This table contains 11 crystals that contain hafnium. Their minimum direct gaps were computed in VASP with PBEsol. Before the values were calculated, the structures were relaxed with PBE. The mean atomic mass is included for reference and follows from the formula rather than from the calculations.

| crystal | structure | mean atomic mass (u) | minimum direct gap (eV) |
|---|---|---|---|
| SrHf2PbO6 | Pmm2 | 74.78 | 3.28 |
| KLaHf2O6 | Fm-3m | 63.10 | 2.69 |
| ZrHf2O6 | P-3m1 | 60.47 | 3.60 |
| HfSnO4 | Cmmm | 60.20 | 2.06 |
| ZrHfO4 | I4_1/a | 55.62 | 4.30 |
| Ba4ZrHfTi2O12 | Amm2 | 55.34 | 2.30 |
| BaSrHfTiO6 | Pmmm | 54.73 | 2.36 |
| Y2HfO5 | Cmcm | 54.54 | 4.32 |
| Hf3Si3N8 | P-6 | 52.27 | 2.15 |
| HfSiO4 | F-43m | 45.10 | 4.86 |
| HfSiGeSnO8 | Cm | 43.83 | 2.72 |

The largest minimum direct gap in the table is found for HfSiO4 (4.86 eV), the smallest for HfSnO4 (2.06 eV). No clear relation between the mean atomic mass and the minimum direct gap is seen in this table.